The substitution energy, density of states near the Fermi level, change in volume per atom and distance to the site's neighbours of point defects in crystals that contain carbon, as calculated

Below, the substitution energy, density of states near the Fermi level, change in volume per atom and distance to the site's neighbours are listed for 9 point defects in crystals that contain carbon. These values were obtained from calculations with r2SCAN in the unnamed code.

| crystal | crystal structure | defect | substitution energy (eV) | DOS within 0.4 eV of the Fermi level (states/eV per atom) | change in volume (%) | mean distance to neighbours (Å) |
|---|---|---|---|---|---|---|
| Ta3CN2 | Cm | O-doped, cell of 36 atoms | -1.751 | 0.37 | 0.094 | 2.27 |
| Nb2GaC | P6_3/mmc | Al-doped, cell of 32 atoms | 0.082 | 0.38 | 0.051 | 2.99 |
| Cr23C6 | Fm-3m | Mo-doped, cell of 29 atoms | 0.555 | 0.77 | 1.754 | 2.16 |
| ZrHf2C2 | R-3m | Sc-doped, cell of 35 atoms | 0.634 | 0.47 | 0.076 | 2.40 |
| Si9GeC4 | Cm | As-doped, cell of 28 atoms | 0.794 | 0.13 | 0.416 | 2.00 |
| Ti8C5 | R-3m | B-doped, cell of 26 atoms | 1.323 | 0.49 | 1.277 | 2.21 |
| Ti6AlSiC4 | P-6m2 | B-doped, cell of 48 atoms | 1.479 | 0.29 | 0.630 | 2.18 |
| Ti5C2N3 | C2/m | P-doped, cell of 30 atoms | 2.085 | 0.34 | 3.537 | 2.31 |
| Ta3NbC4 | Cmmm | Pb-doped, cell of 32 atoms | 8.021 | 0.32 | 2.564 | 2.34 |

- A tendency can be seen for the change in volume per atom to be larger where the substitution energy is higher.
- An exception is seen with As-doped Si9GeC4 and Mo-doped Cr23C6: As-doped Si9GeC4 has the higher substitution energy (0.794 eV against 0.555 eV), yet its change in volume per atom (0.416 %) is smaller than that of Mo-doped Cr23C6 (1.754 %).
- The change in volume per atom ranges from 0.051 % for Al-doped Nb2GaC to 3.537 % for P-doped Ti5C2N3.

Neutral defects were assumed throughout, with energies referred to exchange of atoms with the pure elements.